Computed volume per atom, magnetocrystalline anisotropy energy and density of crystals of space group I4/mmm

Calculations with PBEsol in VASP provided the volume per atom, magnetocrystalline anisotropy energy and density of the 6 crystals of space group I4/mmm collected in the following table.

| crystal | volume per atom (Å³) | magnetic anisotropy, positive for an easy axis (meV/atom) | density (g/cm³) |
|---|---|---|---|
| Cr2Pd5Pt | 14.111 | 0.349 | 12.2 |
| Fe2CoPd | 12.020 | 0.077 | 9.6 |
| MnGaNi2 | 11.608 | -0.106 | 8.7 |
| AlFe7 | 11.068 | -0.021 | 7.8 |
| Fe2CoNi | 10.771 | 0.053 | 8.8 |
| MnN | 8.530 | 0.048 | 6.7 |

Among the crystals in the table, Cr2Pd5Pt has the highest magnetocrystalline anisotropy energy, at 0.349 meV/atom, and MnGaNi2 has the lowest magnetocrystalline anisotropy energy, at -0.106 meV/atom. A higher magnetocrystalline anisotropy energy is, for the most part, accompanied by a higher density. A counterexample is provided by MnN and MnGaNi2. With a magnetocrystalline anisotropy energy of 0.048 meV/atom, MnN exceeds the -0.106 meV/atom of MnGaNi2 in this respect, yet its density is lower: 6.7 g/cm³, as opposed to 8.7 g/cm³ for MnGaNi2.